# Calculated net spin moments per atom for crystals that contain cobalt

This brief covers 15 crystals that contain cobalt. The net spin moments per atom in the table come from my revTPSS calculations in VASP 6.6.1. Before these calculations, all structures were relaxed with PBEsol. Mean atomic masses come from the chemical formulas and are not part of the computed results.

| crystal | net moment per atom (μB) | mean atomic mass (u) |
|---|---|---|
| MgCoF4 (Cmmm) | 0.5 | 26.5 |
| Fe2CoNi3B6 (Amm2) | 0.2 | 34.3 |
| Al4CoNi3 (Im-3m) | 0.1 | 42.9 |
| Al2CoNi (P4/mmm) | 0.2 | 42.9 |
| FeCo (Cmme) | 2.2 | 57.4 |
| CoNi4 (I4/m) | 0.9 | 58.7 |
| CoCu (NiAs type) | 0.8 | 61.2 |
| CoCu (P4/mmm) | 0.9 | 61.2 |
| Co2Cu3 (R-3m) | 0.7 | 61.7 |
| CoSe2 (Pa-3) | 0.3 | 72.3 |
| Co3Ni4Sn4 (P3m1) | 0.0 | 80.6 |
| CoPd (WC type) | 1.1 | 82.7 |
| CoAg (Cmmm) | 0.9 | 83.4 |
| FeCoPt2B2 (Fmm2) | 0.6 | 87.8 |
| Ta4CoNi (P4/mmm) | 0.2 | 140.2 |

There is no evident trend connecting the mean atomic mass with the net spin moment per atom in these data. Of all entries, FeCo shows the largest net spin moment per atom, 2.2 μB. At the other end is Co3Ni4Sn4, with 0.0 μB. The crystals that contain nickel, 6 in number, average 0.3 μB in net spin moment per atom, while the rest average 0.9 μB.